Table of formation energy, density and volume per atom for crystals of space group Cm

This table holds calculated values of the formation energy, density and volume per atom for 11 crystals of space group Cm. The calculations were done in UPET 0.3.1 at the PET-OMAD-S level. The mean atomic mass follows from the formula and does not depend on the calculations.

```
crystal      mean atomic mass (u)  formation energy (eV/atom)  density (g/cm³)  volume per atom (Å³)
MgZn3Hg2Te6                   116                      -0.366            6.197                  31.0
HfMoAs4                        96                      -0.525            8.892                  17.9
MgCd2Hg3S6                     87                      -0.538            5.865                  24.6
Ga4InSb2As3                    86                      -0.199            5.509                  26.0
AlInAs2                        73                      -0.299            4.767                  25.4
Zn2SeS                         60                      -0.739            4.836                  20.8
Ge3C2                          48                       0.746            5.873                  13.7
VGaC2                          36                       0.413            5.067                  11.9
Sc2Al3In2N7                    36                      -1.004            5.670                  10.4
Al4AsP3                        34                      -0.532            2.722                  21.0
InB2PN2                        33                      -0.183            3.613                  15.0
```

Knowing the mean atomic mass of a crystal here tells us little about its formation energy. The highest formation energy in the table belongs to Ge3C2 (0.746 eV/atom). The lowest formation energy belongs to Sc2Al3In2N7 (-1.004 eV/atom). If we separate out the 3 crystals that contain aluminium, their formation energy averages -0.612 eV/atom. For the rest, the average is -0.174 eV/atom.